Computed effective electron mass and mean nearest-neighbour distance for crystals that contain tellurium

The following table contains the effective electron mass and mean nearest-neighbour distance of 10 crystals that contain tellurium. These values were obtained by calculation with r2SCAN+D3(BJ), run in VASP 6.6.1.

| crystal | structure | electron mass (mₑ) | mean nearest-neighbour distance (Å) |
|---|---|---|---|
| BiSbTeSe2 | P2/m | 0.145 | 2.88 |
| Si2Te3S | Cm | 0.532 | 2.33 |
| AsPTe3 | C2/m | 0.133 | 2.65 |
| La2Te2S | R-3m | 0.581 | 3.10 |
| W2Mo2TeSe3S4 | Pm | 0.627 | 2.46 |
| GaSb3Te2SeS3 | Cm | 0.296 | 2.62 |
| Sb4Te3S3 | P2_1/m | 0.234 | 2.66 |
| InGeTe3 | R-3 | 0.105 | 2.63 |
| Bi2Sb2Te5S | Cm | 0.134 | 2.95 |
| BiSbTeSe2 | Cm | 0.245 | 2.91 |

The values did not reveal any clear connection between the effective electron mass and the mean nearest-neighbour distance. The largest effective electron mass in the table was that of W2Mo2TeSe3S4 (0.627 mₑ), and the smallest was that of InGeTe3 (0.105 mₑ).